Formation energy, volume per atom and density of crystals of space group Pm-3m

We calculated the formation energy, volume per atom and density of 7 crystals of space group Pm-3m with PW91, using VASP 6.6.1. The results are listed below.

```
crystal  formation energy (eV/atom)  volume per atom (Å³)  density (g/cm³)
ZrW3N4                      -0.2687                 10.75            13.49
Ca3MgF8                     -3.8300                 12.91             3.18
Li3AuO                      -1.2649                 12.49             6.22
CaMg3F8                     -3.5457                 11.17             3.28
ZrHf3N4                     -1.7968                 11.80            12.01
ZrTi3N4                     -1.7249                 10.36             5.83
Na3AuO                      -0.8887                 19.65             4.77
```

The density ranges from 3.18 g/cm³ for Ca3MgF8 to 13.49 g/cm³ for ZrW3N4. Crystals with a higher density mostly have a higher formation energy as well. The tendency does not hold for ZrHf3N4 and Na3AuO. Although ZrHf3N4 has a higher density (12.01 g/cm³ against 4.77 g/cm³), its formation energy of -1.7968 eV/atom is lower than the -0.8887 eV/atom of Na3AuO. The 3 crystals that contain zirconium have a mean density of 10.44 g/cm³, the others a mean of 4.36 g/cm³.